## Computed data for crystals that contain sulfur: mean nearest-neighbour distance, effective hole mass and band gap

We calculated the mean nearest-neighbour distance, effective hole mass and band gap of 8 crystals that contain sulfur with r2SCAN+D3(BJ) in VASP 6.6.1. The table collects the results.

| crystal | mean nearest-neighbour distance (Å) | hole mass (mₑ) | band gap (eV) |
|---|---|---|---|
| ZrSnSe3S (P3m1) | 2.66 | 0.97 | 0.87 |
| ZrHf2Se2S4 (C2/m) | 2.56 | 0.72 | 1.07 |
| W4TeSe4S3 (Cm) | 2.47 | 0.84 | 0.99 |
| WMoSe3S (Cm) | 2.46 | 0.87 | 0.98 |
| W4Se5S3 (Pm) | 2.46 | 0.75 | 1.06 |
| WMo3Se4S4 (P3m1) | 2.46 | 0.95 | 0.63 |
| W2MoSe2S4 (Cm) | 2.43 | 0.74 | 1.11 |
| HfPt2S6 (P-31m) | 2.42 | 0.70 | 1.25 |

Crystals with a larger band gap tend to have a smaller effective hole mass. ZrSnSe3S runs against this tendency: its band gap is larger than that of WMo3Se4S4 (0.87 eV vs. 0.63 eV), but its effective hole mass is larger (0.97 mₑ vs. 0.95 mₑ). The band gap is largest for HfPt2S6 (1.25 eV) and smallest for WMo3Se4S4 (0.63 eV).

Calculations of this kind do not establish that each of these crystals can be prepared, and some are purely hypothetical.